## Table of crystals of space group Amm2 that contain oxygen with band gap and effective hole mass

Below are band gap and effective hole mass for 10 crystals of space group Amm2 that contain oxygen. All numbers come from our own PBE calculations in CP2K. The structures come from an earlier relaxation with PBEsol, a different method from the one used here.

<table>
<tr><th>crystal</th><th>band gap (eV)</th><th>hole mass (mₑ)</th></tr>
<tr><td>NbGaPb2O6</td><td>1.9</td><td>0.51</td></tr>
<tr><td>Sc4ZrHfO10</td><td>4.5</td><td>1.58</td></tr>
<tr><td>Zr2TiGe3O9</td><td>2.5</td><td>0.78</td></tr>
<tr><td>NbAlPb2O6</td><td>1.2</td><td>0.43</td></tr>
<tr><td>ScTaPb2O6</td><td>2.8</td><td>0.55</td></tr>
<tr><td>Zr2TiPb3O9</td><td>2.6</td><td>0.52</td></tr>
<tr><td>Y3BiSeSO4</td><td>2.1</td><td>1.33</td></tr>
<tr><td>Sr2HfTiO6</td><td>2.6</td><td>1.33</td></tr>
<tr><td>KZr2BiO6</td><td>3.5</td><td>1.78</td></tr>
<tr><td>Li2TaNbO6</td><td>3.4</td><td>3.14</td></tr>
</table>

The effective hole mass and the band gap tend to rise together here: a larger effective hole mass usually comes with a larger band gap. Y3BiSeSO4 and ScTaPb2O6 do not fit the tendency. With the larger effective hole mass (1.33 mₑ against 0.55 mₑ), Y3BiSeSO4 still has the smaller band gap (2.1 eV against 2.8 eV). The comparison of Li2TaNbO6 with Sc4ZrHfO10 yields a further exception. Here Li2TaNbO6 shows the larger effective hole mass, 3.14 mₑ against 1.58 mₑ for Sc4ZrHfO10, and still its band gap is smaller, namely 3.4 eV rather than 4.5 eV. The band gap spans from 1.2 eV for NbAlPb2O6 to 4.5 eV for Sc4ZrHfO10. We split the table: 4 crystals contain lead and average 2.1 eV for the band gap, the remaining ones 3.1 eV.